The table lists density of states near the Fermi level and defect formation energy for 9 point defects in crystals that contain caesium, calculated with PBEsol in VASP.

```
crystal     crystal structure                                                                   defect  DOS within 0.4 eV of the Fermi level (states/eV per atom)  defect formation energy (eV)
Cs2HgGeCl6               Amm2                                             Cs vacancy, cell of 29 atoms                                                        0.1                         4.033
CsB3C5                   Amm2                                        Cs interstitial, cell of 37 atoms                                                        0.1                        -1.244
CsW3O9                 P6/mmm                                O vacancy (4-fold site), cell of 25 atoms                                                        0.2                         5.285
CsScBr2Cl                Cmmm   Sc vacancy, +2.25% biaxial strain in the (110) plane, cell of 29 atoms                                                        0.4                        -0.813
CsCu4S3                P4/mmm                                         O interstitial, cell of 33 atoms                                                        0.5                        -0.991
Cs2TaBr6                Fm-3m                                             Ta vacancy, cell of 35 atoms                                                        0.5                         3.547
CsOs2O6                 Fd-3m                                              O vacancy, cell of 35 atoms                                                        0.6                         3.040
Cs2Rb                    Fmmm                                             Cs vacancy, cell of 26 atoms                                                        1.1                         0.320
CsO2                   I4/mmm  O interstitial, −2% biaxial strain in the (001) plane, cell of 25 atoms                                                        1.2                         1.471
```

A plot of defect formation energy against density of states near the Fermi level for these crystals would show scatter rather than a trend. The O vacancy in CsW3O9 has the highest defect formation energy in the table (5.285 eV), and the Cs interstitial in CsB3C5 has the lowest defect formation energy (-1.244 eV). The 3 crystals that contain oxygen have a mean defect formation energy of 3.265 eV, the others one of 0.809 eV. Reference for defect energies: neutral defects, atoms exchanged with the pure elements.